# Crystals that contain nickel: density, formation energy and density of states near the Fermi level

Calculated values of density, formation energy and density of states near the Fermi level are given below for 12 crystals that contain nickel. All calculations used PBE and were run in the unnamed plane-wave code.

| crystal | density (g/cm³) | formation energy (eV/atom) | DOS within 0.2 eV of the Fermi level (states/eV per atom) |
|---|---|---|---|
| Co3Ni2W2 (I4mm) | 12.6 | 0.085 | 1.1 |
| NiRu (P4/mmm) | 10.7 | 0.159 | 1.4 |
| MnGaNi2 (Heusler) | 8.2 | −0.285 | 0.7 |
| CoNiW2 (Pmmm) | 15.2 | 0.043 | 0.7 |
| Ni3Ag3Sn2 (P-4m2) | 9.6 | 0.016 | 0.6 |
| Ni3Sn (R-3m) | 8.6 | 0.336 | 1.4 |
| Al4Ni3Pt (Pm) | 7.6 | −0.672 | 0.4 |
| LaGaNi2Si (I4mm) | 6.8 | −0.658 | 0.9 |
| Ni3Cu3Sn2 (Pm) | 9.2 | −0.091 | 0.5 |
| Ni2Cu5 (R-3m) | 8.9 | 0.008 | 0.6 |
| ZnNiCu2 (P4/mmm) | 8.7 | −0.121 | 0.3 |
| NiPtRu2 (C2/m) | 13.9 | 0.093 | 1.5 |

The data suggest that the formation energy is generally higher for crystals with a higher density of states near the Fermi level. This does not hold for every pair. LaGaNi2Si has the higher density of states near the Fermi level (0.9 states/eV per atom against 0.6 states/eV per atom for Ni3Ag3Sn2), yet its formation energy is lower: −0.658 eV/atom against 0.016 eV/atom.